# Computed maximum gap near the Fermi level, maximum shift of a host atom and outward shift of the neighbours of point defects in crystals that contain lead

For 7 point defects in crystals that contain lead we compute the maximum gap near the Fermi level, maximum shift of a host atom and outward shift of the neighbours with PBEsol in the unnamed plane-wave code. The table gives the values.

```
crystal   crystal structure                                                               defect  max. gap near the Fermi level (eV)  max. shift of a host atom (Å)  mean outward shift of neighbours (Å)
Sn3PbO4                   –                    Sn vacancy (site 2 of 2), sheet, cell of 31 atoms                               1.804                           1.12                                  0.09
CuPbAsO4                P-1                                  Cu-on-Pb antisite, cell of 28 atoms                               1.809                           0.68                                  0.04
PbCl2                  Pnma                           Cl vacancy (4-fold site), cell of 23 atoms                               2.350                           0.56                                  0.00
Pb7Te2S5               C2/m                           Pb vacancy (next to 6 S), cell of 27 atoms                               0.550                           0.17                                  0.14
Pb7Se2S5               C2/m                                         Se vacancy, cell of 27 atoms                               0.247                           0.13                                 -0.11
Pb2TeSe                 P-1                                  Se-on-Te antisite, cell of 32 atoms                               0.396                           0.13                                 -0.10
PbClF                  Pmmn  Cl vacancy, −2% biaxial strain in the (100) plane, cell of 23 atoms                               2.971                           0.05                                 -0.01
```

The Sn vacancy in Sn3PbO4 has the largest maximum shift of a host atom in the table (1.12 Å), and the Cl vacancy in PbClF has the smallest maximum shift of a host atom (0.05 Å). The maximum shift of a host atom and the outward shift of the neighbours tend to move together: where the maximum shift of a host atom is larger, the outward shift of the neighbours is usually larger too. A comparison of the Cu-on-Pb antisite in CuPbAsO4 and the Pb vacancy in Pb7Te2S5 runs against this tendency. The Cu-on-Pb antisite in CuPbAsO4 has the larger maximum shift of a host atom of the two (0.68 Å against 0.17 Å), while its outward shift of the neighbours (0.04 Å) is smaller than that of the Pb vacancy in Pb7Te2S5 (0.14 Å).